### Lattice parameter b and effective hole mass for crystals of space group P-1

This table holds 10 crystals of space group P-1. Its columns give the lattice parameter b and effective hole mass. All values came from rev-vdW-DF2 calculations in VASP 6.6.1.

\begin{tabular}{lrr}
\hline
crystal & b (Å) & hole mass (mₑ) \\
\hline
Ge3SnSe4 & 5.9491 & 0.3 \\
CuSiH12N2O6 & 5.2718 & 2.1 \\
Sn3Se2S4 & 6.4862 & 0.7 \\
Bi6Te3Se4S2 & 7.3320 & 0.3 \\
Sn5PbO8 & 5.9325 & 0.9 \\
Bi4Sb2Te3Se4S2 & 7.2656 & 0.3 \\
CuGeH12N2O6 & 5.3776 & 2.5 \\
Sb6Te3Se4S2 & 7.1277 & 0.2 \\
Al2Ge4O11 & 5.3315 & 3.2 \\
PbC2O4 & 5.6690 & 1.5 \\
\hline
\end{tabular}

The largest effective hole mass belonged to Al2Ge4O11. It came to 3.2 mₑ. The smallest belonged to Sb6Te3Se4S2, at 0.2 mₑ. A larger effective hole mass generally went with a smaller lattice parameter b. This was a tendency, not a strict rule.

Bi6Te3Se4S2 went against this. Its effective hole mass was larger than that of Sb6Te3Se4S2 (0.3 mₑ against 0.2 mₑ). Yet its lattice parameter b was larger: 7.3320 Å against 7.1277 Å. The mean effective hole mass was 0.4 mₑ for the 5 crystals that contain selenium. It was 2.0 mₑ for all other crystals.